We calculate the mean nearest-neighbour distance and formation energy of 7 crystals of four elements with r2SCAN, running VASP 6.6.1, and collect the results in this table. These results describe crystals that may or may not be made in practice, and some of them exist only on paper.

| crystal | mean nearest-neighbour distance (Å) | formation energy (eV/atom) |
|---|---|---|
| TiNi3Ru3Mo (P4mm) | 2.562 | -0.184 |
| Ga4SbP2N (P-4m2) | 2.286 | -0.227 |
| HfTi2SiC4 (P3m1) | 1.987 | -0.344 |
| ScGaIn2N4 (I-4m2) | 2.179 | -0.503 |
| Cd4Te2SeS (Pm) | 2.652 | -0.632 |
| HfTiSn2S8 (C2/m) | 2.497 | -1.024 |
| KBaTa2O6 (Fm-3m) | 2.191 | -3.100 |

We see no clear link between the mean nearest-neighbour distance and the formation energy across this table. ScGaIn2N4 and KBaTa2O6 have nearly the same mean nearest-neighbour distance (2.179 Å and 2.191 Å) but clearly different formation energies (-0.503 eV/atom and -3.100 eV/atom).